Density, band gap and mean nearest-neighbour distance for a set of crystals of 5 elements

The density, band gap and mean nearest-neighbour distance in the following table are calculated values. They were obtained with optB88-vdW in CP2K 2026.2 for 13 crystals of 5 elements. You do not need a calculation for the mean atomic mass: it is determined by the formula alone.

```
crystal	structure	density (g/cm³)	band gap (eV)	mean nearest-neighbour distance (Å)	mean atomic mass (u)
ZrSiGe3SnN8	Pm	4.89	1.3	1.8560	40.6
Y2Al2GaInN6	P1	5.00	2.3	1.9971	41.7
Ga5SbAsPN2	Cm	5.31	0.0	2.1702	60.4
Ni2PdPtSiGe3	Pm	9.05	0.0	2.4012	83.1
Hf2WMoSe3S5	Pm	6.76	0.0	2.5033	86.2
HfPt2TeSe2S3	Cm	7.55	0.0	2.5038	105.6
ReWMo2P4I4	Pm	6.95	0.0	2.5332	99.5
GaIn3SbAs2P	Pm	5.08	0.0	2.5865	89.6
NbW2MoSi6Ge2	Pm	8.22	0.0	2.6418	72.5
CaScBiTe2Se2	P2/m	5.52	0.7	2.8540	101.0
CsRbNaYCl6	F-43m	2.98	5.1	2.8576	54.3
Bi3SbTeSe3S2	Cm	6.56	0.3	2.8902	117.7
Bi3SbTe3SeS2	Cm	6.63	0.2	2.9374	127.5
```

The density and the band gap tend to move in opposite directions in this table, although not every pair of crystals follows the pattern. Bi3SbTe3SeS2 and GaIn3SbAs2P go against this tendency. The density is 6.63 g/cm³ for Bi3SbTe3SeS2 and 5.08 g/cm³ for GaIn3SbAs2P, so it is higher for Bi3SbTe3SeS2, but the band gap of Bi3SbTe3SeS2 is larger: 0.2 eV compared with 0.0 eV.

Likewise, Bi3SbTeSe3S2 has a higher density than Ga5SbAsPN2 (6.56 g/cm³ and 5.31 g/cm³), although the band gap of Bi3SbTeSe3S2, 0.3 eV, is larger than the 0.0 eV found for Ga5SbAsPN2. Compare Y2Al2GaInN6 and GaIn3SbAs2P. Their density is almost equal, at 5.00 g/cm³ and 5.08 g/cm³, while the band gap is 2.3 eV for Y2Al2GaInN6 and 0.0 eV for GaIn3SbAs2P. If you split the table into the 3 crystals that contain germanium and the rest, the mean density is 7.39 g/cm³ for the first group and 5.83 g/cm³ for the second.